### Minimum direct gap, effective hole mass and effective electron mass for a set of crystals that contain antimony

This section collects minimum direct gap, effective hole mass and effective electron mass for 19 crystals that contain antimony. The values are results of PBEsol calculations carried out with Quantum ESPRESSO 7.5. The mean atomic mass requires no calculation of the crystal. It is obtained from the formula alone.

\begin{tabular}{lrrrrr}
\hline
crystal & structure & minimum direct gap (eV) & mean atomic mass (u) & hole mass (mₑ) & electron mass (mₑ) \\
\hline
Na6SbAsO8 & P23 & 2.6 & 28.9 & 3.98 & 0.434 \\
K2Al2Sb2O7 & P-3m1 & 3.6 & 37.5 & 2.84 & 0.684 \\
K3SbS4 & I-43m & 2.2 & 45.9 & 1.48 & 0.512 \\
Sb3N5 & Cmcm & 0.4 & 54.4 & 1.11 & 0.096 \\
PbSbAsO6 & P312 & 2.4 & 55.5 & 0.64 & 0.364 \\
RuSbS & P2\_1/c & 1.1 & 85.0 & 0.59 & 0.630 \\
CsSb2Se4 & P-1 & 1.2 & 98.9 & 0.58 & 0.531 \\
B6Sb & R-3m & 2.4 & 26.7 & 0.52 & 0.219 \\
AlPb2SbO6 & P4/mmm & 1.0 & 65.9 & 0.50 & 0.334 \\
Li3Sb & P6\_3/mmc & 1.8 & 35.6 & 0.44 & 0.275 \\
Ca4SbPO & I4mm & 1.2 & 47.0 & 0.33 & 0.241 \\
Al2GaSbP2 & Imm2 & 0.7 & 51.2 & 0.23 & 0.166 \\
Al5Sb3As2 & R3m & 0.4 & 65.0 & 0.19 & 0.092 \\
Al4Sb3As & I-42m & 1.0 & 68.5 & 0.18 & 0.181 \\
Al2InSbAs2 & I-4m2 & 0.6 & 73.4 & 0.13 & 0.067 \\
YPtSb & half-Heusler & 0.3 & 135.2 & 0.09 & 0.048 \\
InAlSb2 & Pmn2\_1 & 0.4 & 96.3 & 0.09 & 0.063 \\
Ga5Sb2AsP2 & Cm & 0.3 & 72.9 & 0.07 & 0.038 \\
AlGa3SbAs3 & Cm & 0.3 & 72.8 & 0.07 & 0.035 \\
\hline
\end{tabular}

The effective electron mass ranges from 0.035 mₑ for AlGa3SbAs3 to 0.684 mₑ for K2Al2Sb2O7. There is a general tendency for the effective hole mass to be larger in crystals whose effective electron mass is larger.

Against this trend, AlPb2SbO6 has a larger effective electron mass than Sb3N5 (0.334 mₑ versus 0.096 mₑ), and still the effective hole mass of AlPb2SbO6 is smaller: 0.50 mₑ against 1.11 mₑ. The comparison of RuSbS with Na6SbAsO8 also runs against the tendency. Although the effective electron mass of RuSbS is larger (0.630 mₑ against 0.434 mₑ), its effective hole mass of 0.59 mₑ is smaller than the 3.98 mₑ found for Na6SbAsO8. Among the entries, 3 contain gallium. Their mean effective electron mass is 0.080 mₑ, compared with 0.298 mₑ for the rest.